**Table of density of states near the Fermi level, distance to the site's neighbours and change in volume per atom for point defects in crystals that contain nitrogen**

Here are calculated density of states near the Fermi level, distance to the site's neighbours and change in volume per atom for 10 point defects in crystals that contain nitrogen. The calculations were done with r2SCAN in VASP.

```
crystal,crystal structure,defect,DOS within 0.4 eV of the Fermi level (states/eV per atom),mean distance to neighbours (Å),change in volume (%)
B2AsN,Pm,16.7% Si,0.135,2.53,31.5
Y4HfN5,I4/m,"S-doped, cell of 30 atoms",0.163,2.59,3.1
Hf2CN,P4/mmm,12.5% S,0.213,2.46,2.9
ZrHf4N5,I4/mmm,12.5% Sn,0.301,2.30,2.2
ZrHfN2,C2/m,6.25% C,0.300,2.26,0.6
TaNb3C2N2,Pmm2,25% O,0.449,2.28,0.1
ZrMoN2,P-6m2,25% W,0.387,2.10,0.1
TaNbCN,P3m1,11.1% O,0.464,2.29,0.1
TaVWN3,P-6,16.7% Nb,0.524,2.15,0.0
HfN,rock salt,12.5% Li,0.205,2.28,-1.6
```

As a rule, the larger the distance to the site's neighbours, the lower the density of states near the Fermi level, although the trend is not strict. One case against the trend: for TaNbCN with 11.1% O the distance to the site's neighbours is 2.29 Å and the density of states near the Fermi level is 0.464 states/eV per atom, for ZrHfN2 with 6.25% C the distance to the site's neighbours is 2.26 Å and the density of states near the Fermi level is 0.300 states/eV per atom. The larger distance to the site's neighbours here comes with the higher density of states near the Fermi level. The highest density of states near the Fermi level in the table belongs to TaVWN3 with 16.7% Nb (0.524 states/eV per atom), the lowest to B2AsN with 16.7% Si (0.135 states/eV per atom). With almost equal distances to the site's neighbours, 2.29 Å for TaNbCN with 11.1% O and 2.28 Å for HfN with 12.5% Li, the two still differ clearly in density of states near the Fermi level: 0.464 states/eV per atom against 0.205 states/eV per atom. Of the entries, 3 contain tantalum. Their mean density of states near the Fermi level is 0.479 states/eV per atom, while the other crystals come to 0.243 states/eV per atom.